### Substitution energy and change in volume per atom of palladium-doped crystals

This entry lists 10 palladium-doped crystals together with their substitution energy and change in volume per atom, which I obtained from PBE calculations in VASP 6.6.1.

| crystal | crystal structure | defect | substitution energy (eV) | change in volume (%) |
|---|---|---|---|---|
| YGa5Co | P4/mmm | Pd-doped, cell of 28 atoms | -0.346 | 2.183 |
| Al4CoAg | R-3m | Pd-doped, cell of 24 atoms | -0.846 | 1.741 |
| Cu | fcc | Pd-doped, cell of 27 atoms | -0.483 | 1.276 |
| Al5CuWMo | P4/mmm | Pd-doped, cell of 32 atoms | 0.118 | 0.948 |
| HfTiO4 | Pmma | Pd-doped, cell of 24 atoms | 8.974 | 0.767 |
| Al2NiAgRu | I4mm | Pd-doped, cell of 25 atoms | -1.116 | 0.636 |
| Al6CuAg | Pmmm | Pd-doped, cell of 32 atoms | -1.280 | 0.376 |
| SrCu2Sb2 | Cmme | Pd-doped, cell of 30 atoms | -0.804 | 0.375 |
| Ir | fcc | Pd-doped, cell of 27 atoms | 0.488 | 0.153 |
| Ca4Ag2PbBi | R-3m | Pd-doped, cell of 32 atoms | -0.227 | -0.695 |

I see no clear relation between the change in volume per atom and the substitution energy in this table. The defect energies are for neutral defects, with atoms exchanged with the pure elements.